Crystals with the rock-salt structure: computed lattice parameter a and density

I calculated the lattice parameter a and density of 7 crystals with the rock-salt structure with rVV10 in Quantum ESPRESSO. The results are in the table.

| crystal | a (Å) | density (g/cm³) |
|---|---|---|
| HfN | 4.57 | 13.380 |
| InP | 5.58 | 5.561 |
| LaP | 6.09 | 5.003 |
| LaAs | 6.22 | 5.905 |
| PbSe | 6.23 | 7.843 |
| LaSb | 6.58 | 6.080 |
| LaBi | 6.69 | 7.729 |

I see no clear link between the density and the lattice parameter a here. Down one group, with the rest of the formula fixed, the lattice parameter a rises at each step: LaP 6.09 Å, LaAs 6.22 Å, LaSb 6.58 Å, LaBi 6.69 Å.